## Mean nearest-neighbour distance and in-plane Young's modulus of single layers

This table contains 10 single layers with their mean nearest-neighbour distance and in-plane Young's modulus, calculated with SevenNet-0 in SevenNet 0.13.0.

| crystal | mean nearest-neighbour distance (Å) | in-plane Young's modulus (N/m) |
|---|---|---|
| SnBi2Te4 | 3.120 | 39.69 |
| Al5InTeSe3S2 | 2.434 | 51.40 |
| GaN | 1.841 | 81.68 |
| AlB3N4 | 1.503 | 130.64 |
| PtS2 | 2.406 | 34.47 |
| PtSe2 | 2.536 | 18.29 |
| NbO2 | 2.103 | 109.63 |
| AlN | 1.799 | 109.72 |
| InSe | 2.685 | 33.41 |
| BiIO | 2.718 | 65.54 |

Mean nearest-neighbour distance: maximum 3.120 Å for SnBi2Te4, minimum 1.503 Å for AlB3N4. In most cases, the larger the mean nearest-neighbour distance, the lower the in-plane Young's modulus. SnBi2Te4 departs from the tendency relative to PtSe2: mean nearest-neighbour distance 3.120 Å against 2.536 Å, in-plane Young's modulus 39.69 N/m against 18.29 N/m. Its in-plane Young's modulus is thus higher although its mean nearest-neighbour distance is larger.